# Volume per atom and formation energy: calculated values for crystals that contain selenium

This table gives calculated values of the volume per atom and formation energy for 9 crystals that contain selenium, obtained with LDA in GPAW. With LDA, volumes tend to come out slightly too small, which makes the densities slightly too high.

| crystal | structure | volume per atom (Å³) | formation energy (eV/atom) |
|---|---|---|---|
| Rb2GaInSe4 | I-42m | 27.042 | -0.93 |
| TaPbSe2 | P-6m2 | 23.034 | -0.71 |
| WMoSe4 | Pmn2_1 | 19.765 | -0.56 |
| Be4Te3Se | P-4m2 | 20.134 | -0.46 |
| ZnSe | NiAs type | 17.816 | -0.39 |
| Nb2Se5 | Pmmn | 27.988 | -0.38 |
| Ge4Se3S | P4/mmm | 20.340 | -0.27 |
| GaSbTeSe2 | R3m | 24.385 | -0.23 |
| SbAsTe2Se | R3m | 26.678 | -0.12 |

The formation energy is highest for SbAsTe2Se (-0.12 eV/atom) and lowest for Rb2GaInSe4 (-0.93 eV/atom). Sorted by volume per atom, the crystals show no systematic order in formation energy. Among the 3 crystals that contain tellurium, the formation energy averages -0.27 eV/atom, and among the others it averages -0.54 eV/atom. With volumes per atom of 27.042 Å³ and 26.678 Å³, Rb2GaInSe4 and SbAsTe2Se are almost equal in volume per atom. Their formation energies, -0.93 eV/atom and -0.12 eV/atom, are not.